### Crystals of space group I-42d that contain oxygen: lattice parameter c and mean nearest-neighbour distance

The table lists the lattice parameter c and mean nearest-neighbour distance of 6 crystals of space group I-42d that contain oxygen, calculated with MACE-MPA-0+D3(BJ) in MACE 0.3.16.

```
crystal   c (Å)  mean nearest-neighbour distance (Å)
SnO2     8.1471                                1.967
Mg2GeO4  6.7339                                1.832
GeO2     7.5746                                1.765
Zn2SiO4  6.4989                                1.745
SiO2     7.3287                                1.626
CO2      6.0086                                1.404
```

Crystals with a larger mean nearest-neighbour distance tend to have a larger lattice parameter c as well. An exception to this tendency is Mg2GeO4: its mean nearest-neighbour distance is larger than that of GeO2 (1.832 Å against 1.765 Å), yet its lattice parameter c is smaller (6.7339 Å against 7.5746 Å). At the upper end of the range of lattice parameter c lies SnO2 with 8.1471 Å. At the lower end lies CO2 with 6.0086 Å.